**Point defects in crystals that contain vanadium and their maximum shift of a host atom and density of states near the Fermi level**

We look at the maximum shift of a host atom and density of states near the Fermi level of 13 point defects in crystals that contain vanadium. The numbers are calculated, not measured. The method is r2SCAN, and the program is the unnamed code.

| crystal | crystal structure | defect | max. shift of a host atom (Å) | DOS within 0.4 eV of the Fermi level (states/eV per atom) |
|---|---|---|---|---|
| V2Mo8Si3Ge3 | C2 | Ge-on-Si antisite (next to 2 Ge and 8 Mo), cell of 32 atoms | 0.03 | 0.6 |
| V5P3N | P6_3/mcm | V vacancy (8-fold site), cell of 35 atoms | 0.10 | 0.8 |
| Ti3VSi4 | Pmmm | V-on-Si antisite (site 1 of 2), cell of 32 atoms | 0.15 | 0.6 |
| V3Mo5 | Im-3m | Mo vacancy (next to 8 Mo), cell of 31 atoms | 0.06 | 0.8 |
| NbVO4 | I4_1md | V-on-Nb antisite, cell of 36 atoms | 0.15 | 0.3 |
| NbVN2 | Pmm2 | V-on-Nb antisite, cell of 32 atoms | 0.05 | 0.2 |
| TaNb2VC3 | R3m | Ta vacancy, cell of 27 atoms | 0.11 | 0.5 |
| Ta2VN3 | P3 | V vacancy (3-fold site), cell of 35 atoms | 0.06 | 0.2 |
| ZrV2 | cubic Laves | Zr-on-V antisite, cell of 24 atoms | 0.18 | 1.7 |
| VWN2 | Imm2 | W vacancy, cell of 31 atoms | 0.09 | 0.3 |
| VWSi2Ge2 | Amm2 | V-on-W antisite, cell of 36 atoms | 0.04 | 0.3 |
| NbV3O8 | Cmmm | O vacancy (site 2 of 3), cell of 23 atoms | 0.31 | 0.3 |
| ZrVP | Pnma | V-on-P antisite, cell of 24 atoms | 0.09 | 0.6 |

There is no clear tendency linking the density of states near the Fermi level to the maximum shift of a host atom here.